Data for crystals that contain zirconium: calculated band gaps

Listed here are 6 crystals that contain zirconium with their band gaps. These are calculated values, obtained with DD-RSH-CAM+SOC in the unnamed code, not measurements. All structures were first relaxed with r2SCAN. Only then were the listed properties calculated, with a different method. The mean atomic mass is given from the formula of each crystal. No calculation of the structure enters it.

| crystal | structure | band gap (eV) | mean atomic mass (u) |
|---|---|---|---|
| Ba2ZrSnO6 | Fm-3m | 7.3 | 58 |
| Ba2ZrGeO6 | Fm-3m | 6.9 | 53 |
| Ba2ZrHfO6 | Fm-3m | 6.1 | 64 |
| ZrHf2TiO8 | Immm | 5.5 | 52 |
| ZrTiGe2O8 | Immm | 4.3 | 34 |
| ZrTiSi2O8 | Immm | 4.2 | 27 |

Broadly, the band gap follows the mean atomic mass: a higher mean atomic mass mostly goes with a larger band gap. One exception is Ba2ZrHfO6. Its mean atomic mass is higher than that of Ba2ZrSnO6 (64 u against 58 u), yet its band gap is smaller (6.1 eV against 7.3 eV). The largest band gap in the table belongs to Ba2ZrSnO6 (7.3 eV). The smallest band gap belongs to ZrTiSi2O8 (4.2 eV).